Below are the densities of states near the Fermi level of 12 crystals that contain oxygen. They were calculated, not measured. The method was PBEsol, and the program was FLEUR MaX-R8.1. The geometries come from a prior relaxation with r2SCAN. Unlike the other columns, the mean atomic mass is fixed by the formula.

| crystal | structure | DOS within 0.2 eV of the Fermi level (states/eV per atom) | mean atomic mass (u) |
|---|---|---|---|
| BaIrO3 | cubic perovskite | 0.891 | 75.5 |
| VO2 | P4_2/mnm | 0.513 | 27.6 |
| TaO2 | P4_2/mnm | 0.406 | 71.0 |
| Ca2Ti2O5 | P4/mmm | 0.358 | 28.4 |
| Sr2NbWO6 | P4/m | 0.245 | 54.8 |
| SrNbO3 | cubic perovskite | 0.242 | 45.7 |
| ZrCdO3 | cubic perovskite | 0.239 | 50.3 |
| InWO4 | Cmmm | 0.217 | 60.4 |
| NaWO3 | cubic perovskite | 0.197 | 51.0 |
| Ba2ZrTaO6 | P4/mmm | 0.191 | 64.3 |
| Mg2ZnCuO4 | P4/mmm | 0.174 | 30.2 |
| ZnCdO2 | I4_1/amd | 0.131 | 52.4 |

No crystal in the table exceeds the density of states near the Fermi level of BaIrO3, which is 0.891 states/eV per atom. None falls below that of ZnCdO2, which is 0.131 states/eV per atom. The mean atomic masses and the densities of states near the Fermi level of these crystals appear unrelated.